This table gives the mean nearest-neighbour distance and density of 11 crystals of space group Pm-3m. The values are results of calculations with r2SCAN in VASP. One column differs in kind. The mean atomic mass follows from the formula and is not a calculated result.

| crystal | mean nearest-neighbour distance (Å) | mean atomic mass (u) | density (g/cm³) |
|---|---|---|---|
| Mg3CdS4 | 2.6396 | 39.20 | 3.54 |
| Na3LiI4 | 3.1800 | 72.94 | 3.77 |
| NaLi3I4 | 3.0715 | 68.93 | 3.95 |
| Sr3SiO | 2.7300 | 61.39 | 3.98 |
| Sr4Se3S | 3.1112 | 77.43 | 4.27 |
| Sc3GaN4 | 2.2295 | 32.58 | 4.88 |
| Sc3InN | 2.4166 | 52.74 | 4.92 |
| CdPb3S4 | 2.9304 | 107.78 | 7.11 |
| ZnNi3C | 2.0233 | 50.69 | 8.06 |
| Ni3PbC | 2.1208 | 79.06 | 10.92 |
| YPt3B | 2.3358 | 136.99 | 14.17 |

The mean nearest-neighbour distance reaches its maximum for Na3LiI4 and its minimum for ZnNi3C. The two values are 3.1800 Å and 2.0233 Å. On the whole, the mean nearest-neighbour distance is smaller where the density is higher. This is a tendency, not a law. Not every pair follows this. Sr4Se3S has a density of 4.27 g/cm³, and Mg3CdS4 one of 3.54 g/cm³. The mean nearest-neighbour distance of Sr4Se3S is larger, however, at 3.1112 Å compared with 2.6396 Å.